### Calculated ionisation energy, electron affinity and minimum direct gap for films that contain oxygen

The table below lists the ionisation energy, electron affinity and minimum direct gap of 11 films that contain oxygen, all calculated with vdW-DF-C09 in SIESTA 5.4.2. The structures used here were not relaxed with the same method: they had been relaxed with PBEsol beforehand.

| crystal | crystal structure | film | ionisation energy (eV) | electron affinity (eV) | minimum direct gap (eV) |
|---|---|---|---|---|---|
| Al2O3(0001) | R-3c | 13.0 Å | 6.769 | 1.8 | 5.01 |
| HfO2(001) | P4_2/mnm | 9.6 Å | 5.914 | 1.9 | 4.06 |
| LiIO3(10-10) | P6_3 | 9.4 Å | 6.350 | 2.6 | 3.74 |
| ZrHfO4(110) | I4_1/a | 7.1 Å | 5.856 | 2.4 | 3.55 |
| SiGeO4(001) | P2_1 | 21.1 Å | 7.969 | 5.1 | 2.90 |
| YNbO4(100) | P2_1 | 15.3 Å | 6.710 | 4.2 | 2.55 |
| TaNbO5(010) | Cm | 5.8 Å | 6.034 | 3.7 | 2.42 |
| SrZnO2(001) | Pnma | 16.9 Å | 4.995 | 3.0 | 2.09 |
| MgZn3O4(11-20) | P3m1 | 6.5 Å | 5.965 | 4.0 | 1.97 |
| In2O3(100) | Pbcn | 8.0 Å | 5.906 | 4.7 | 1.21 |
| AlInCu2O4(010) | C2/m | 4.6 Å | 4.916 | 4.4 | 0.51 |

Crystals with a larger minimum direct gap mostly have a smaller electron affinity, although this is a tendency rather than a strict rule. A counterexample is found in SiGeO4(001) and MgZn3O4(11-20): 2.90 eV against 1.97 eV in minimum direct gap, so SiGeO4(001) has the larger minimum direct gap, but 5.1 eV against 4.0 eV in electron affinity, so its electron affinity is larger. Of the crystals in the table, Al2O3(0001) has the largest minimum direct gap, 5.01 eV, and AlInCu2O4(010) has the smallest, 0.51 eV.